This table holds calculated values of formation energy and mean nearest-neighbour distance for 15 crystals that contain tantalum. The calculations used optB86b-vdW and were run in VASP 6.6.1.

| crystal | formation energy (eV/atom) | mean nearest-neighbour distance (Å) |
|---|---|---|
| TaN (P-62m) | -1.3678 | 2.088 |
| TaGe (rock salt) | 0.1150 | 2.624 |
| Ta5NbC3 (P31m) | -0.6319 | 2.188 |
| Ta3CN2 (Amm2) | -1.0281 | 2.097 |
| Ta4Al3Ru (Im-3m) | 0.0337 | 2.765 |
| TiTaAl5W (P4/mmm) | -0.2151 | 2.766 |
| HfTiTa2Si8 (P2) | -0.4862 | 2.567 |
| Ta2NbCN2 (P3m1) | -1.0347 | 2.223 |
| ZrTaC2 (P4/mmm) | -0.8470 | 2.277 |
| TaAlFe2 (Heusler) | -0.5021 | 2.545 |
| TaAlCoCu (Pmm2) | -0.0557 | 2.445 |
| TaAg4 (I4/m) | 0.3477 | 2.838 |
| TaVC2 (P4/mmm) | -0.5587 | 2.162 |
| ZrTaW (Imma) | -0.0674 | 2.859 |
| TaWMoN3 (P3m1) | -0.7148 | 2.189 |

The mean nearest-neighbour distance spans from 2.088 Å for TaN to 2.859 Å for ZrTaW. In most pairs of crystals, the one with the larger mean nearest-neighbour distance also has the higher formation energy. Ta2NbCN2 and TaVC2 go against this tendency. Ta2NbCN2 has the larger mean nearest-neighbour distance (2.223 Å against 2.162 Å), yet its formation energy, -1.0347 eV/atom, is lower than that of TaVC2, -0.5587 eV/atom.